## Calculated distance to the site's neighbours and change in volume per atom of cadmium-doped crystals

For 10 cadmium-doped crystals, the distance to the site's neighbours and change in volume per atom were calculated in the unnamed code at the r2SCAN+SOC level and are listed in the table.

```
crystal,crystal structure,defect,mean distance to neighbours (Å),change in volume (%)
AlAgO2,R-3m,"Cd-doped, cell of 28 atoms",2.2114,4.368
CuPd,CsCl type,"Cd-doped, cell of 32 atoms",2.6693,1.768
Al,fcc,"Cd-doped, cell of 27 atoms",2.8734,1.615
Zn3P2,P4_2/nmc,"Cd-doped, cell of 40 atoms",2.5944,1.405
ZnGeP2,I-42d,"Cd-doped, cell of 40 atoms",2.5103,1.244
Sc2AlSi2,P4/mbm,"Cd-doped, cell of 30 atoms",2.6864,1.112
NbN,WC type,"Cd-doped, cell of 36 atoms",2.3761,0.885
TaC,rock salt,"Cd-doped, cell of 54 atoms",2.3328,0.763
ScN,rock salt,"Cd-doped, cell of 54 atoms",2.3718,0.640
Ti2InN,P6_3/mmc,"Cd-doped, cell of 32 atoms",3.0273,0.040
```

Knowing the distance to the site's neighbours of a crystal in this table says little about its change in volume per atom.